**Calculated density and lattice parameter a for crystals of space group P3m1 that contain phosphorus**

The table below covers 20 crystals of space group P3m1 that contain phosphorus. Its columns give the density and lattice parameter a. None of these values was measured. They come from WC calculations in SIESTA. The column for mean atomic mass needs no calculation. The formula gives it directly.

| crystal | density (g/cm³) | a (Å) | mean atomic mass (u) |
|---|---|---|---|
| In2PN | 5.5 | 3.85 | 68.66 |
| Ga3As2P | 4.8 | 3.98 | 65.00 |
| Al2GaSbP2 | 3.6 | 4.04 | 51.23 |
| AlGa2As2P | 4.3 | 3.98 | 57.87 |
| Ga2SbP | 4.9 | 4.10 | 73.05 |
| Al4B4As3P5 | 3.3 | 3.57 | 33.18 |
| GaIn2SbP2 | 5.0 | 4.22 | 80.51 |
| Ga3AsP2 | 4.5 | 3.92 | 57.67 |
| Al2GaP2N | 3.2 | 3.62 | 33.27 |
| AlIn3P3N | 4.5 | 3.94 | 59.80 |
| Ga2AsP | 4.7 | 3.94 | 61.34 |
| Ga2InAs2P | 5.0 | 4.08 | 72.51 |
| CaMg2BiP | 4.3 | 4.50 | 65.73 |
| In2SbP | 5.3 | 4.39 | 95.59 |
| Al2SbP | 3.4 | 4.11 | 51.67 |
| Al2PN | 2.7 | 3.49 | 24.74 |
| GaSb2AsP2 | 4.5 | 3.87 | 75.02 |
| Al2GaP3 | 2.9 | 3.88 | 36.10 |
| Ta2NbMoP4 | 9.2 | 3.28 | 84.33 |
| Al2GaAsP2 | 3.4 | 3.93 | 43.43 |

Crystals with a higher density tend to have a higher mean atomic mass as well. In2PN and GaSb2AsP2 break the pattern. In2PN has the higher density, at 5.5 g/cm³ against 4.5 g/cm³. Its mean atomic mass, 68.66 u, is lower than the 75.02 u of GaSb2AsP2. Heavier atoms do not always mean a denser crystal. In GaSb2AsP2, the volume per atom is 27.459 Å³, compared with 20.577 Å³ in In2PN. That larger volume is why GaSb2AsP2 ends up less dense than In2PN, despite its heavier atoms. Ta2NbMoP4 has the highest density in the table, at 9.2 g/cm³. Al2PN has the lowest density, at 2.7 g/cm³. Among the crystals that contain aluminium, 9 in all, the mean density is 3.5 g/cm³. Among the others it is 5.2 g/cm³. Going down a group gives the series Al2SbP 3.4 g/cm³, Ga2SbP 4.9 g/cm³, In2SbP 5.3 g/cm³. The density rises from each member to the next.